### Calculated minimum direct gaps for crystals that contain selenium

For 8 crystals that contain selenium, the minimum direct gaps given here were computed at the HSE06 level using PySCF. All calculations start from structures relaxed with r2SCAN. The mean atomic mass is not a calculated result but follows directly from the chemical formula.

```
crystal       structure  mean atomic mass (u)  minimum direct gap (eV)
ZnHgSe2          P6_3mc                105.98                     0.42
Cd2HgSe3           P3m1                110.39                     0.46
ZnCu2GeSe4        I-42m                 72.62                     0.50
Cd2TeSe            P3m1                107.85                     0.70
Cd3HgSe2S2         P3m1                 94.99                     0.88
CdSe        zinc blende                 95.69                     1.17
CdPbSe2          P6_3mc                119.39                     1.77
Cu2Se             Pn-3m                 68.69                     2.48
```

No clear relation between the minimum direct gap and the mean atomic mass is apparent in this table. Of all entries, Cu2Se shows the largest minimum direct gap (2.48 eV). At the other end stands ZnHgSe2, with 0.42 eV. Splitting the table by whether the crystals contain mercury gives mean minimum direct gaps of 0.59 eV for those 3 and 1.32 eV for the rest.